Calculated mean nearest-neighbour distance and formation energy of crystals of space group Cmmm

For 9 crystals of space group Cmmm, the mean nearest-neighbour distance and formation energy listed here come from calculations with PET-MAD-S 1.6, carried out in UPET 0.3.1. The mean atomic mass listed in the table is not a result of the calculations. It follows directly from the chemical formula.

\begin{tabular}{lrrr}
\hline
crystal & mean nearest-neighbour distance (Å) & formation energy (eV/atom) & mean atomic mass (u) \\
\hline
AlGa & 2.808 & 0.08 & 48.4 \\
W4C3 & 2.150 & 0.07 & 110.2 \\
ZnHg3Te4 & 2.894 & -0.11 & 147.2 \\
La3Si7 & 2.842 & -0.36 & 61.3 \\
GaIn3Te4 & 3.067 & -0.36 & 115.6 \\
GaIn3S4 & 2.743 & -0.56 & 67.8 \\
CsSbI4 & 3.142 & -0.94 & 127.0 \\
TaNb3N4 & 2.191 & -1.10 & 64.5 \\
YAg2Te2F & 2.728 & -1.32 & 96.5 \\
\hline
\end{tabular}

The mean atomic mass and the formation energy show no clear connection in this table. Of all the crystals listed, AlGa has the highest formation energy, namely 0.08 eV/atom, and YAg2Te2F the lowest, namely -1.32 eV/atom.